# Elastic constant C33, volume per atom, elastic constant C44 and elastic constant C13 of crystals of space group I-4m2

For 12 crystals of space group I-4m2, the elastic constant C33, volume per atom, elastic constant C44 and elastic constant C13 were calculated with PET-MAD-S 1.6+D3(BJ). The program used was UPET. The table below shows the results.

```
crystal,C33 (GPa),volume per atom (Å³),C44 (GPa),C13 (GPa)
Mg5Te4S,50,30.61,19.66,34
Mg3Te2Se,52,30.54,21.33,35
In5SbAs4,75,29.18,32.52,45
In3As2P,82,27.09,35.47,50
Zn3Te2Se,75,26.02,36.23,42
Zn3Te2S,78,24.87,37.89,44
Ga3In2SbAs4,90,25.73,38.26,44
Zn7Se2S5,100,20.12,45.63,60
AlGa2As3,104,22.50,52.78,49
Al5As3P2,113,21.62,56.65,55
AlGa2P3,126,20.04,64.39,60
Lu2ScInN4,345,12.43,142.31,98
```

In general, the elastic constant C44 is lower where the volume per atom is larger, although there are exceptions. The tendency does not hold for Ga3In2SbAs4 and Zn3Te2S. For Ga3In2SbAs4, the volume per atom is 25.73 Å³ and the elastic constant C44 is 38.26 GPa. For Zn3Te2S, they are 24.87 Å³ and 37.89 GPa. So Ga3In2SbAs4 has the larger volume per atom but the higher elastic constant C44. Split the table in two groups. The 4 crystals that contain tellurium have a mean volume per atom of 28.01 Å³, and all others have a mean of 22.34 Å³.